**Table of crystals that contain bromine with band gaps**

The following table holds band gaps of 9 crystals that contain bromine, as computed with LDA in CP2K. The structures come from an earlier relaxation with PBE, a different method from the one used here. We take the mean atomic mass from the formula, not from the calculations.

```
crystal,structure,mean atomic mass (u),band gap (eV)
La2SbBrF2,P4mm,86.2,0.0
La4Sb2BrClF4,Pmm2,82.5,0.0
Cu3Ag2BrCl4,R3m,62.8,0.0
Sc2Ni2Br3N3,P-6m2,48.9,0.0
Cs2CaZnBr6,Fm-3m,85.1,2.3
KAs4BrO6,P6/mmm,42.9,2.5
Rb2ScAgBr6,Fm-3m,80.3,2.6
RbCaIBr2,Pmma,82.5,3.2
LaYBr3Cl3,P-6,71.7,3.4
```

The band gap and the mean atomic mass vary here without any clear connection.

Calculations of this kind leave open whether every crystal here can be made. Some of them exist only on paper.